The table below lists the calculated Poisson's ratio and minimum optical phonon frequency of 9 crystals of space group P-62m. All values were obtained with PET-OMAD-S in UPET.

| crystal | Poisson's ratio | min. optical phonon at Γ (cm⁻¹) |
|---|---|---|
| NaCaP | 0.2160 | 129.39 |
| BaNaP | 0.2735 | 64.93 |
| Hf3Ga2Cu4 | 0.2895 | 85.91 |
| CaAgGe | 0.3092 | 74.95 |
| CaInGe | 0.3329 | 62.68 |
| Mg4PBr5 | 0.3495 | 41.28 |
| Mg4PCl5 | 0.3571 | 63.67 |
| Mg4PI5 | 0.3648 | −92.00 |
| HfAgSn | 0.3828 | 45.32 |

Among these crystals, HfAgSn has the highest Poisson's ratio (0.3828), while NaCaP has the lowest (0.2160). When the crystals are compared pairwise, the one with the higher minimum optical phonon frequency mostly has the lower Poisson's ratio.

Not every pair follows the rule. For Hf3Ga2Cu4 the minimum optical phonon frequency is 85.91 cm⁻¹ and for BaNaP it is 64.93 cm⁻¹, yet the Poisson's ratio of Hf3Ga2Cu4 (0.2895) is higher than that of BaNaP (0.2735). For Mg4PCl5 0.3571, Mg4PBr5 0.3495, Mg4PI5 0.3648, where a single element is exchanged for heavier members of its group, the Poisson's ratio shows no steady trend.

Imaginary phonon frequencies are reported here as negative values. If the table contains any, the structure in this form is not stable.